Below are maximum zone-centre phonon frequency without LO shift, mean nearest-neighbour distance and density of 8 crystals of space group R32. All values were calculated in MACE with MACE-MPA-0.

| crystal | max. phonon at Γ, no LO shift (cm⁻¹) | mean nearest-neighbour distance (Å) | density (g/cm³) |
|---|---|---|---|
| BaHfBi2O6 | 643.5 | 2.17 | 8.022 |
| CeLu2YO6 | 609.8 | 2.20 | 7.826 |
| La2ZrPbO6 | 680.7 | 2.20 | 6.434 |
| YAl2InO6 | 708.3 | 1.97 | 5.657 |
| LaYSc2O6 | 663.7 | 2.13 | 5.228 |
| BaSc2ZrO6 | 703.9 | 2.08 | 5.071 |
| NdAl2BO6 | 876.6 | 1.71 | 5.029 |
| YScAl2O6 | 748.9 | 1.95 | 4.698 |

Crystals with a higher maximum zone-centre phonon frequency without LO shift mostly have a smaller mean nearest-neighbour distance. The trend does not hold for La2ZrPbO6 and BaHfBi2O6. La2ZrPbO6 has the higher maximum zone-centre phonon frequency without LO shift, 680.7 cm⁻¹ against 643.5 cm⁻¹, but its mean nearest-neighbour distance is larger, 2.20 Å against 2.17 Å.